**Calculated bulk modulus, elastic constant C44 and maximum zone-centre phonon frequency without LO shift of crystals of space group F-43m**

For 11 crystals of space group F-43m, I calculated the bulk modulus, elastic constant C44 and maximum zone-centre phonon frequency without LO shift with PET-OMat-S in UPET. The results are in the table below. The mean atomic mass in the table is not a result of the calculations. It follows directly from the formula.

```
crystal   bulk modulus (GPa)  mean atomic mass (u)  C44 (GPa)  max. phonon at Γ, no LO shift (cm⁻¹)
HfCo4Mo               179.71                  85.0         87                                340.25
AlAgRhRu              175.23                  84.7         88                                255.11
HfPd5                 163.92                 118.4         63                                337.14
ZrPd5                 158.86                 103.9         65                                330.82
TiPd5                 155.75                  96.7         62                                346.50
ZnNiCuPd              152.36                  73.5         90                                223.02
LaGdPt4               145.04                 179.4         64                                202.07
Ta4FeS8                81.64                  79.7         32                                408.66
ErScGaAu               81.59                 119.7         24                                162.44
GaMo4Te8               61.03                 113.4         43                                269.33
BaInCuH6               49.47                  35.7         29                                985.41
```

Of the crystals in the table, HfCo4Mo has the highest bulk modulus, at 179.71 GPa, and BaInCuH6 has the lowest bulk modulus, at 49.47 GPa. There is a general tendency for the bulk modulus to be higher where the elastic constant C44 is higher.

An exception can be seen in ZnNiCuPd, whose elastic constant C44 (90 GPa) is higher than that of HfPd5 (63 GPa), while its bulk modulus (152.36 GPa) is lower than that of HfPd5 (163.92 GPa). Another exception is LaGdPt4, whose elastic constant C44 of 64 GPa is higher than that of TiPd5 (62 GPa), while its bulk modulus (145.04 GPa) is nonetheless lower than the value for TiPd5 (155.75 GPa). In the series TiPd5 155.75 GPa, ZrPd5 158.86 GPa, HfPd5 163.92 GPa, where only one element changes down a group of the periodic table, the bulk modulus rises at each step.